**Maximum gap near the Fermi level and defect formation energy of selenium vacancies, calculated**

This memo covers 9 selenium vacancies. For each, maximum gap near the Fermi level and defect formation energy were calculated with r2SCAN, using GPAW 26.7.0.

| crystal | crystal structure | defect | max. gap near the Fermi level (eV) | defect formation energy (eV) |
|---|---|---|---|---|
| Zn4Te2SeS | P-42m | Se vacancy, cell of 31 atoms | 1.92 | 3.6 |
| Cd2SeS | P3m1 | Se vacancy (site 2 of 2), cell of 31 atoms | 1.33 | 3.2 |
| ZnCd3Se4 | P-43m | Se vacancy, cell of 31 atoms | 1.82 | 2.9 |
| TaCu3Se4 | P-43m | Se vacancy, cell of 31 atoms | 1.51 | 4.0 |
| NaPSe2 | C2/m | Se vacancy (5-fold site), cell of 31 atoms | 0.65 | 1.9 |
| Al2GaInSe6 | R3 | Se vacancy (site 1 of 2), cell of 29 atoms | 0.95 | 2.1 |
| Zn2HgSeS2 | P3m1 | Se vacancy (next to 1 Hg and 3 Zn), cell of 35 atoms | 0.51 | 2.4 |
| Cd6TeSe5 | Cm | Se vacancy (site 5 of 5), cell of 23 atoms | 1.11 | 3.2 |
| Zn2SeS | R3m | Se vacancy, cell of 27 atoms | 2.56 | 3.6 |

Sorting by defect formation energy roughly sorts by maximum gap near the Fermi level too. A higher defect formation energy mostly means a larger maximum gap near the Fermi level. Compare the Se vacancy in Cd2SeS and the Se vacancy in ZnCd3Se4. Defect formation energy: 3.2 eV and 2.9 eV. Maximum gap near the Fermi level: 1.33 eV and 1.82 eV. So the Se vacancy in Cd2SeS has the higher defect formation energy but the smaller maximum gap near the Fermi level. The Se vacancy in TaCu3Se4 has the highest defect formation energy in the table, at 4.0 eV. The Se vacancy in NaPSe2 has the lowest, at 1.9 eV. The defects are neutral. Their energies are for atoms exchanged with the pure elements.